The Fermi velocity and density of states near the Fermi level given here for 6 crystals that contain silicon are calculated values, obtained with RPBE in VASP 6.6.1. Relaxation of the crystal structures had been carried out with PBE before these calculations. The mean atomic mass listed in the table is obtained from the formula alone.

| crystal | mean atomic mass (u) | mean Fermi velocity (×10⁵ m/s) | DOS within 0.2 eV of the Fermi level (states/eV per atom) |
|---|---|---|---|
| ZrNbSiB (R3m) | 55.76 | 3.9 | 0.4 |
| FeSi2 (fluorite) | 37.34 | 4.3 | 0.8 |
| TiSi (Cmmm) | 37.98 | 4.5 | 0.6 |
| BaSi2 (CdI2 type) | 64.50 | 5.5 | 0.3 |
| Ni2SiGe (Pmm2) | 54.53 | 5.7 | 0.3 |
| SiGe2Pb (R3m) | 95.14 | 6.0 | 0.2 |

A general tendency is observed for the density of states near the Fermi level to fall as the mean atomic mass rises. The tendency is not followed by ZrNbSiB and Ni2SiGe. Although the mean atomic mass of ZrNbSiB is higher (55.76 u against 54.53 u), its density of states near the Fermi level is higher than that of Ni2SiGe (0.4 states/eV per atom against 0.3 states/eV per atom). The density of states near the Fermi level ranges from 0.2 states/eV per atom for SiGe2Pb to 0.8 states/eV per atom for FeSi2.